Band gap and mean nearest-neighbour distance: crystals that contain lead

Below are 17 crystals that contain lead, each with its band gap and mean nearest-neighbour distance as calculated with rev-vdW-DF2 in VASP. Not all of these crystals are necessarily makeable, and the calculations do not show which are. Some exist only on paper.

| crystal | band gap (eV) | mean nearest-neighbour distance (Å) |
|---|---|---|
| NbInPb2O6 (Pmm2) | 2.34 | 2.044 |
| PbI2 (Cmce) | 2.16 | 3.244 |
| BaPb3O4 (Pm) | 1.86 | 2.295 |
| SnPb3O6 (R3) | 1.47 | 2.162 |
| NbPb2BiO6 (Pmm2) | 1.37 | 2.091 |
| ZnPbNCl (P3m1) | 1.35 | 2.129 |
| Sn7PbO8 (Cm) | 1.17 | 2.165 |
| PbTe (Cmcm) | 0.61 | 3.042 |
| SnPbSe2 (Pmn2_1) | 0.57 | 2.829 |
| Pb8TeSe5S2 (Pm) | 0.24 | 3.030 |
| CuPbTeS (R3m) | 0.00 | 2.430 |
| Zn2CdPbO4 (P4mm) | 0.00 | 2.111 |
| Ge2SnPb2C (P3m1) | 0.00 | 2.541 |
| TaSnPbC (P3m1) | 0.00 | 2.421 |
| Si4Ge3PbC2 (R3m) | 0.00 | 2.168 |
| TiPbSe2S2 (P3m1) | 0.00 | 2.615 |
| GePbAs2 (R3m) | 0.00 | 2.542 |

Split the table: 3 crystals contain germanium. Their mean band gap is 0.00 eV, against 0.94 eV for the rest. Knowing the band gap of a crystal in this table tells us little about its mean nearest-neighbour distance.